**Crystals of space group Cm that contain sulfur: band gaps**

Calculated values of band gaps follow for 8 crystals of space group Cm that contain sulfur. Method: optB88-vdW. Program: SIESTA. The input structures had already been relaxed using r2SCAN+D3(BJ). The mean atomic mass is not a calculated result. It follows from the formula.

| crystal | band gap (eV) | mean atomic mass (u) |
|---|---|---|
| WMoSe3S | 0.877 | 91.46 |
| In3Se2S | 0.515 | 89.08 |
| Pt2Sn2SeS7 | 1.013 | 77.58 |
| ReMo3Se2S6 | 0.000 | 68.70 |
| Nb2SeS3Br4 | 1.181 | 68.06 |
| WMoS4 | 0.946 | 68.01 |
| Ga8Se5S3 | 1.209 | 65.55 |
| NbSnSeS3 | 0.000 | 64.46 |

The mean atomic mass of ReMo3Se2S6 is 68.70 u, close to the 68.06 u of Nb2SeS3Br4. The band gap is not close: 0.000 eV for ReMo3Se2S6, 1.181 eV for Nb2SeS3Br4. The band gap does not follow the mean atomic mass in any clear way in this set.